Listed are 11 crystals that contain zinc together with their formation energy, maximum zone-centre phonon frequency without LO shift and band gap. The numbers come from calculations with r2SCAN, run in the unnamed plane-wave code.

| crystal | formation energy (eV/atom) | max. phonon at Γ, no LO shift (cm⁻¹) | band gap (eV) |
|---|---|---|---|
| Mg2Zn2CdTe5 (I-4m2) | −0.7474 | 295.95 | 1.889 |
| MgZnCd2Se4 (Amm2) | −0.9470 | 293.47 | 1.568 |
| MgZnHgTe3 (P3m1) | −0.5840 | 260.92 | 0.760 |
| TiZnIr2 (Heusler) | −0.7999 | 252.76 | 0.000 |
| Zn2NiCu (Pmmm) | −0.1672 | 245.13 | 0.000 |
| HfZnCu2Se4 (I-42m) | −0.7462 | 237.84 | 1.184 |
| ZnAg2GeTe4 (I-4) | −0.2207 | 213.75 | 0.410 |
| ZnCu (CsCl type) | −0.1026 | 208.26 | 0.000 |
| ZnCdHgTe3 (Imm2) | −0.4296 | 171.16 | 0.647 |
| ZnAg (P4/mmm) | −0.0289 | 157.03 | 0.000 |
| ZnIn2Ag (Heusler) | 0.1328 | 93.37 | 0.000 |

As a rough rule in this set, the larger the band gap, the lower the formation energy, with some pairs breaking the pattern. A case that breaks the pattern is ZnCdHgTe3. Its band gap of 0.647 eV is larger than the 0.000 eV of TiZnIr2, and yet its formation energy, at −0.4296 eV/atom, is higher than the −0.7999 eV/atom of TiZnIr2. Averaged over the 3 crystals that contain magnesium, the band gap is 1.406 eV, compared with 0.280 eV for the rest.